# Computed density of states near the Fermi level, outward shift of the neighbours and defect formation energy across point defects in crystals that contain gallium

This table holds calculated density of states near the Fermi level, outward shift of the neighbours and defect formation energy for 8 point defects in crystals that contain gallium. The method was PBEsol, and the program was the unnamed code.

```
crystal      crystal structure                                                             defect  DOS within 0.4 eV of the Fermi level (states/eV per atom)  mean outward shift of neighbours (Å)  defect formation energy (eV)
Al5GaAs3N3                P3m1        Al-on-As antisite (next to 1 Al and 3 Ga), cell of 48 atoms                                                        0.1                                  0.03                         1.296
Ga4In2Sb3P3               Pmm2                                Sb-on-In antisite, cell of 24 atoms                                                        0.2                                  0.12                         1.455
Ga5Pd                   I4/mcm                  Pd-on-Ga antisite (9-fold site), cell of 48 atoms                                                        0.3                                 −0.07                         1.101
GaPt5P                  P4/mmm                 Ga-on-Pt antisite (11-fold site), cell of 28 atoms                                                        0.3                                  0.22                         0.642
HfTiGa4                  I-4m2  Hf-on-Ga antisite (next to 6 Ga, 2 Hf and 4 Ti), cell of 24 atoms                                                        0.5                                  0.02                         1.061
Hf3GaC                    Cmcm                                        C vacancy, cell of 29 atoms                                                        0.6                                  0.04                         2.877
Ti6Al5Ga                  C2/m                  Ga-on-Al antisite (site 1 of 3), cell of 36 atoms                                                        0.8                                 −0.01                        −0.229
Hf3Ti2Ga3             P6_3/mcm                                Hf-on-Ti antisite, cell of 32 atoms                                                        0.8                                  0.05                         0.203
```

The outward shift of the neighbours is largest for the Ga-on-Pt antisite in GaPt5P and smallest for the Pd-on-Ga antisite in Ga5Pd. The two values are 0.22 Å and −0.07 Å. The density of states near the Fermi level and the outward shift of the neighbours show no clear relation in this table.

All defects are taken as neutral. Defect energies refer to exchange of atoms with the pure elements.